This table contains calculated values of the densities for 9 crystals that contain selenium. The calculations were made with MS1 in VASP 6.6.1. Mean atomic masses are taken from the chemical formula and are not results of the calculations.

```
crystal        structure  mean atomic mass (u)  density (g/cm³)
Al2GeSe            I-42d                 51.39            3.570
MgSe         zinc blende                 51.64            3.228
MgZn3Se4            P3m1                 67.04            4.665
MgGa2Se4             I-4                 68.52            4.385
LaAlSe3             R-3c                 80.56            5.563
MgGa2Te2Se2           C2                 82.41            4.633
BiSbSeO2            Cmmm                 88.34            8.214
SrAg2Se2           P-3m1                 92.26            6.145
In2Se3              C2/m                 93.31            5.545
```

Among the crystals listed, the density is highest for BiSbSeO2 at 8.214 g/cm³ and lowest for MgSe at 3.228 g/cm³. The density mostly increases along with the mean atomic mass. An exception is In2Se3: its mean atomic mass is higher than that of BiSbSeO2 (93.31 u against 88.34 u), yet its density is lower (5.545 g/cm³ against 8.214 g/cm³). In2Se3 is less dense than BiSbSeO2 even though its atoms are heavier. This is explained by the volume per atom, which is 27.945 Å³ for In2Se3 and 17.859 Å³ for BiSbSeO2. Crystals that contain magnesium, 4 in number, have a mean density of 4.228 g/cm³. For the others the mean is 5.807 g/cm³.